Distance to the site's neighbours and change in volume per atom of point defects in crystals that contain oxygen

For 6 point defects in crystals that contain oxygen, distance to the site's neighbours and change in volume per atom were calculated with PET-OMat-S, using UPET. The table gives the results.

```
crystal  crystal structure                                                               defect  mean distance to neighbours (Å)  change in volume (%)
ScGaO3                 R3c                                                              8.33% N                            2.135                  1.52
AlGa3O6                 Cm                                                              16.7% N                            2.049                  2.47
TiSnO4               I-4m2                                           Sb-doped, cell of 30 atoms                            2.011                 -0.08
SiO2                rutile                                           Ir-doped, cell of 48 atoms                            1.958                  2.39
MgZn2O3              I-4m2  Al-doped, −2.4% biaxial strain in the (001) plane, cell of 54 atoms                            1.810                 -0.40
Ga2O3                 C2/m                                           Be-doped, cell of 40 atoms                            1.718                 -1.67
```

Mostly, the distance to the site's neighbours is larger in crystals whose change in volume per atom is larger. The tendency does not always hold. For AlGa3O6 with 16.7% N, the change in volume per atom is larger than for ScGaO3 with 8.33% N (2.47 % against 1.52 %), and still its distance to the site's neighbours is smaller (2.049 Å against 2.135 Å). AlGa3O6 with 16.7% N has the largest change in volume per atom in the table, 2.47 %. Be-doped Ga2O3 has the smallest, -1.67 %.